### The density of states near the Fermi level and work function of films that contain aluminium

Here are the density of states near the Fermi level and work function I calculated for 20 films that contain aluminium, using PBEsol as implemented in GPAW. I should add that the structures used here had already been relaxed with PBE.

| crystal | crystal structure | film | DOS within 0.2 eV of the Fermi level (states/eV per atom) | work function (eV) |
|---|---|---|---|---|
| Ti2AlCu3(11-20) | – | 8 Å, Al at the surface | 0.942 | 4.38 |
| BeAlInNi3(010) | – | 12 Å, In at the surface | 0.544 | 4.05 |
| Zr2AlInC2N2(110) | – | 9 Å, Al at the surface | 0.229 | 4.02 |
| Ti5Al2Si8(010) | – | 10 Å, Al at the surface | 0.615 | 4.48 |
| Al6Co(001) | C2/m | 6.3 Å | 0.526 | 4.10 |
| TiAl2(010) | Cmmm | 18.2 Å | 0.461 | 4.28 |
| Al3Co5Cu5Sn2(100) | – | 7 Å, Sn at the surface | 0.915 | 4.46 |
| AlGa2Co3(110) | – | 12 Å, Al at the surface | 0.604 | 4.94 |
| Zr3Al(111) | – | 8 Å, Al at the surface | 1.783 | 4.09 |
| LiYAlSi2(100) | Imm2 | 4.0 Å | 0.559 | 3.46 |
| AlCu(11-20) | WC type | 9.8 Å | 0.297 | 4.12 |
| Al4CuPt(110) | Cmme | 8.9 Å | 0.415 | 4.53 |
| AlCo2Si2(0001) | P-3m1 | 9.3 Å | 0.274 | 4.91 |
| Al3Cu2(10-11) | P-3m1 | 8.8 Å | 0.384 | 4.27 |
| Zr9AlTl2(111) | – | 8 Å, Tl at the surface | 1.673 | 4.17 |
| Ti2AlGa(110) | P4/mmm | 8.0 Å | 1.105 | 4.11 |
| TaAl3(100) | I4/mmm | 9.7 Å | 0.445 | 4.43 |
| Al2Ni(001) | – | 12 Å, Al at the surface | 0.492 | 4.13 |
| Y2AlGe2Sn(100) | C2/m | 20.8 Å | 0.445 | 3.07 |
| AlCo(10-10) | R-3m | 3.9 Å | 1.035 | 4.11 |

As far as this table goes, the work function shows no clear dependence on the density of states near the Fermi level. If you separate out the 3 crystals that contain zirconium, their mean density of states near the Fermi level is 1.228 states/eV per atom, against 0.592 states/eV per atom for the remaining ones.